**Calculated mean nearest-neighbour distance and effective electron mass of crystals of space group R-3m**

This table gathers mean nearest-neighbour distance and effective electron mass for 12 crystals of space group R-3m. All of them came from r2SCAN calculations run in VASP 6.6.1.

| crystal | mean nearest-neighbour distance (Å) | electron mass (mₑ) |
|---|---|---|
| RbKSn2O3 | 2.3244 | 0.30 |
| YSc2GaN4 | 2.2528 | 0.35 |
| MgGeN2 | 2.0752 | 0.41 |
| AlBN2 | 1.8638 | 0.42 |
| CsYSe2 | 3.0741 | 0.48 |
| Sc2AlIn2N5 | 2.2267 | 0.48 |
| Cs2SnBr3Cl3 | 2.7945 | 0.49 |
| LiAlO2 | 1.9551 | 0.53 |
| Ga4Cl7 | 2.4120 | 0.76 |
| NiO | 2.0814 | 1.06 |
| Sc3GaH12 | 1.8517 | 1.11 |
| HfTiO4 | 2.0977 | 1.14 |

There was no obvious pattern connecting the mean nearest-neighbour distance to the effective electron mass in this set. No crystal in the table exceeded the effective electron mass of HfTiO4, which came to 1.14 mₑ, and none fell below the 0.30 mₑ of RbKSn2O3. The mean nearest-neighbour distance hardly separated MgGeN2 from NiO (2.0752 Å against 2.0814 Å). The effective electron mass did, at 0.41 mₑ against 1.06 mₑ.

Whether every one of these crystals could be made was not something the calculations could answer. Some were known only on paper.